Here we look at 13 crystals of space group C2. For each one, the table gives the formation energy and minimum optical phonon frequency, calculated with PBE using the unnamed code.

```
crystal	formation energy (eV/atom)	min. optical phonon at Γ (cm⁻¹)
YTiTa2O8	-2.9622	88.3
Ga3In2As5	-0.2983	66.7
LaB3O6	-2.7261	79.8
Au4N3Cl3	0.7944	-144.8
YSc4InN6	-1.4488	129.7
Ga2AsP	-0.3845	76.8
ZnHg2Te3	-0.1816	22.0
Au4N3F3	0.3989	-152.8
LaYNb2O8	-3.1514	96.6
Ta5O12	-2.6542	53.7
MgHfSi2O7	-2.9699	86.3
Nb2S5	-0.7009	19.0
Au4Br3N3	0.8650	-131.6
```

Of all the crystals in the table, YSc4InN6 has the highest minimum optical phonon frequency, at 129.7 cm⁻¹, and Au4N3F3 has the lowest minimum optical phonon frequency, at -152.8 cm⁻¹. As a rule, crystals with a higher formation energy have a lower minimum optical phonon frequency, though the rule does not hold in every case.

YSc4InN6 does not follow this pattern. Its formation energy of -1.4488 eV/atom is higher than the -2.9699 eV/atom of MgHfSi2O7, yet its minimum optical phonon frequency, 129.7 cm⁻¹, is higher than that of MgHfSi2O7 (86.3 cm⁻¹). We find another exception in Ga3In2As5 and Nb2S5. Although the formation energy is higher for Ga3In2As5 (-0.2983 eV/atom) than for Nb2S5 (-0.7009 eV/atom), the minimum optical phonon frequency of Ga3In2As5, 66.7 cm⁻¹, is higher than that of Nb2S5, which is 19.0 cm⁻¹. The 3 crystals that contain gold have a mean minimum optical phonon frequency of -143.1 cm⁻¹, while the rest have a mean of 71.9 cm⁻¹.

When you read the table, look out for negative numbers. They stand for imaginary frequencies, and an imaginary frequency means the structure is not stable as it is.